We consider 17 films with (100) faces. Their electron affinity, ionisation energy and band gap, given in the table, are results of PBE calculations carried out in GPAW 26.7.0.

| crystal | crystal structure | film | electron affinity (eV) | ionisation energy (eV) | band gap (eV) |
|---|---|---|---|---|---|
| ZrO2(100) | I4_1/amd | 8.1 Å | 2.963 | 6.73 | 3.77 |
| Si2CN4(100) | Aea2 | 13.8 Å | 2.830 | 6.58 | 3.75 |
| ZrHfO4(100) | P2_1 | 15.3 Å | 3.734 | 7.23 | 3.50 |
| TiSnO4(100) | I-4m2 | 3.9 Å | 4.920 | 7.71 | 2.79 |
| SrTiO3(100) | I4/mcm | 8.3 Å | 3.678 | 6.08 | 2.40 |
| Na3Ag2Cl5(100) | C2/m | 22.9 Å | 4.297 | 6.66 | 2.36 |
| YTaO4(100) | I-4m2 | 6.0 Å | 3.878 | 5.60 | 1.72 |
| TiGeO4(100) | Cmmm | 13.0 Å | 5.973 | 7.60 | 1.63 |
| SiGe2(100) | Pmn2_1 | 6.0 Å, H-capped | 3.227 | 4.72 | 1.49 |
| Li3PSe4(100) | I-42m | 11.9 Å | 3.894 | 5.33 | 1.43 |
| Ge3Sn2(100) | C2/m | 6.2 Å, H-capped | 3.699 | 4.80 | 1.10 |
| Si2Ge3Sn(100) | I-4m2 | 6.1 Å, H-capped | 3.486 | 4.52 | 1.03 |
| Si4Ge(100) | C2/m | 16.9 Å, H-capped | 3.764 | 4.66 | 0.90 |
| Al2SbAs(100) | P-4m2 | 19.1 Å | 4.242 | 4.88 | 0.64 |
| Ga6AsP5(100) | C2 | 5.9 Å | 4.815 | 5.25 | 0.44 |
| YSc4N5(100) | C2/m | 14.1 Å | 3.490 | 3.81 | 0.32 |
| CeFeSi(100) | P4/nmm | 4.0 Å | 3.060 | 3.23 | 0.17 |

The ionisation energy is highest for TiSnO4(100), which reaches 7.71 eV, and lowest for CeFeSi(100), which has 3.23 eV. A general tendency may be observed here: the larger the band gap, the higher, as a rule, the ionisation energy. Consider, as a counterexample, Si2CN4(100) and TiGeO4(100). The band gap is 3.75 eV for Si2CN4(100) and 1.63 eV for TiGeO4(100), whereas the ionisation energy is 6.58 eV and 7.60 eV, so the ionisation energy of Si2CN4(100) is lower despite its larger band gap. A further exception should be recorded. Of ZrO2(100) and TiSnO4(100), it is ZrO2(100) that has the larger band gap (3.77 eV, compared with 2.79 eV for TiSnO4(100)). Nevertheless, its ionisation energy is lower, with 6.73 eV for ZrO2(100) and 7.71 eV for TiSnO4(100).